Here are 9 crystals that contain tantalum together with their densities. These values are calculated, not measured: the method is PBEsol, and the program is VASP. One column is different: the mean atomic mass is simply taken from the formula of each crystal.

| crystal | structure | mean atomic mass (u) | density (g/cm³) |
|---|---|---|---|
| HfTi2TaO8 | Imm2 | 49 | 7.2 |
| TaNbAl12Mo2 | Pmmm | 49 | 5.4 |
| TaNbS8 | P422 | 53 | 4.8 |
| TaNbCo4 | Pmma | 85 | 11.6 |
| TaCo3 | I4/mmm | 89 | 12.6 |
| ZrTa6C7 | R-3m | 90 | 13.4 |
| Ta3VSe10 | P-4 | 99 | 6.5 |
| Ta2AlAg | Pmmm | 124 | 12.4 |
| TaNbW2 | Pm | 160 | 16.2 |

As a rule, mean atomic mass and density move together in this table. A higher mean atomic mass tends to come with a higher density, though not in every case. Compare Ta3VSe10 and TaNbCo4. Ta3VSe10 has the higher mean atomic mass, 99 u against 85 u. But its density, 6.5 g/cm³, is lower than the 11.6 g/cm³ of TaNbCo4. The reason Ta3VSe10 is less dense than TaNbCo4, despite its heavier atoms, is the volume per atom, 25.3 Å³ for Ta3VSe10 against 12.2 Å³ for TaNbCo4. The same kind of exception turns up again for Ta2AlAg and ZrTa6C7. Here Ta2AlAg has the higher mean atomic mass, 124 u against 90 u for ZrTa6C7, yet its density of 12.4 g/cm³ is lower than the 13.4 g/cm³ found for ZrTa6C7. Density is mean atomic mass over volume per atom. The atoms of Ta2AlAg are heavier, but they also take up more room (16.6 Å³ against 11.2 Å³ for ZrTa6C7), and that makes Ta2AlAg the less dense one. The highest density in the table belongs to TaNbW2 (16.2 g/cm³). The lowest belongs to TaNbS8 (4.8 g/cm³).